Gap between filled and empty levels, outward shift of the neighbours and maximum shift of a host atom of point defects in crystals that contain caesium

Below are the gap between filled and empty levels, outward shift of the neighbours and maximum shift of a host atom for 8 point defects in crystals that contain caesium. I computed every value with PBEsol in Quantum ESPRESSO.

```
crystal	crystal structure	defect	gap between filled and empty levels (eV)	mean outward shift of neighbours (Å)	max. shift of a host atom (Å)
Cs2BrCl	P4/mmm	Br vacancy, +1.2% biaxial strain in the (001) plane, cell of 31 atoms	0.24	0.00	0.01
Cs2SbCl6	I4_1/amd	Cs vacancy, cell of 35 atoms	0.00	0.07	0.11
CsHF2	I4/mcm	H vacancy, cell of 31 atoms	1.57	-0.16	0.16
CsBrF4	Immm	F vacancy (site 1 of 3), cell of 23 atoms	0.95	-0.13	0.17
CsRbKCrF6	F-43m	Rb vacancy, cell of 39 atoms	0.00	0.17	0.19
CsKHCl	P4mm	Cs vacancy, cell of 31 atoms	0.00	0.21	0.27
CsRbH2	R-3m	Rb vacancy, cell of 27 atoms	0.00	0.36	0.37
Cs2PbO3	Cmcm	O vacancy (3-fold site), cell of 35 atoms	1.45	-0.22	0.45
```

Averaged over the 3 crystals that contain chlorine, the gap between filled and empty levels is 0.08 eV. For the rest it is 0.79 eV. Where the gap between filled and empty levels is larger, the outward shift of the neighbours is usually smaller. The rule is not strict. One exception is the H vacancy in CsHF2: its gap between filled and empty levels is larger than that of the O vacancy in Cs2PbO3 (1.57 eV against 1.45 eV), yet its outward shift of the neighbours is larger (-0.16 Å against -0.22 Å).